We calculate the density and mean nearest-neighbour distance of 8 crystals of two elements with MACE-MPA-0 in MACE and collect the values in the table below. Unlike the other columns, the mean atomic mass follows directly from the formula.

\begin{tabular}{lrrrr}
\hline
crystal & structure & density (g/cm³) & mean nearest-neighbour distance (Å) & mean atomic mass (u) \\
\hline
SiC4 & R3m & 3.34 & 1.6233 & 15.2 \\
MoO3 & P6/mmm & 3.84 & 1.9260 & 36.0 \\
GeSe & R3m & 5.35 & 2.6915 & 75.8 \\
VCr2 & cubic Laves & 6.83 & 2.5067 & 51.6 \\
NiSb3 & Im-3 & 7.11 & 2.5894 & 106.0 \\
InAg & R-3m & 8.57 & 3.0074 & 111.3 \\
GaRu3 & P6\_3/mmc & 10.98 & 2.6586 & 93.2 \\
Ni2Pt & Immm & 13.64 & 2.5818 & 104.2 \\
\hline
\end{tabular}

Ni2Pt has the highest density in the table, 13.64 g/cm³, and SiC4 the lowest, 3.34 g/cm³. In most pairs of crystals, the one with the higher density also has the higher mean atomic mass. GaRu3 breaks the pattern relative to NiSb3. Its density is higher (10.98 g/cm³ against 7.11 g/cm³), and still its mean atomic mass is lower (93.2 u against 106.0 u). We compare the two factors of the density. The mean atomic mass of NiSb3 is higher, which raises its density, but its volume per atom of 24.77 Å³ exceeds the 14.10 Å³ of GaRu3 by enough that NiSb3 is still the less dense crystal.